**Distance to the site's neighbours and maximum gap near the Fermi level for a set of point defects in crystals that contain zinc**

With PBEsol in GPAW 26.7.0, the distance to the site's neighbours and maximum gap near the Fermi level were calculated for 10 point defects in crystals that contain zinc. The table collects the results.

| crystal | crystal structure | defect | mean distance to neighbours (Å) | max. gap near the Fermi level (eV) |
|---|---|---|---|---|
| MgZnSnO4 | Imma | Ta-doped, cell of 28 atoms | 1.8694 | 0.9 |
| MgZnO2 | R-3m | Al-doped, cell of 32 atoms | 1.9819 | 2.1 |
| ZnO | rock salt | 25% H | 2.1475 | 1.0 |
| ZnSnO3 | R-3 | Cd-doped, cell of 40 atoms | 2.2777 | 1.4 |
| Zn4SeS3 | P3m1 | 8.33% As | 2.3775 | 1.3 |
| Zn5HgSe3S3 | P3m1 | 6.67% Al | 2.4207 | 0.5 |
| Zn2BiSbO6 | R-3 | Se-doped, cell of 30 atoms | 2.5752 | 2.2 |
| ZnBi2Se4 | – | 6.25% As, sheet | 2.5958 | 0.7 |
| MgZn2CdS4 | Amm2 | In-doped, cell of 32 atoms | 2.6018 | 1.5 |
| ZnTe | I-4m2 | 6.25% Li, +1.5% biaxial strain in the (001) plane | 2.6712 | 1.2 |

- As far as this table goes, distance to the site's neighbours does not follow maximum gap near the Fermi level in any clear way.
- At the top end of the maximum gap near the Fermi level range stands Se-doped Zn2BiSbO6 with 2.2 eV. The bottom end is Zn5HgSe3S3 with 6.67% Al with 0.5 eV.
- Of the entries, 3 contain selenium. Their mean maximum gap near the Fermi level is 0.8 eV, while the remaining crystals average 1.5 eV.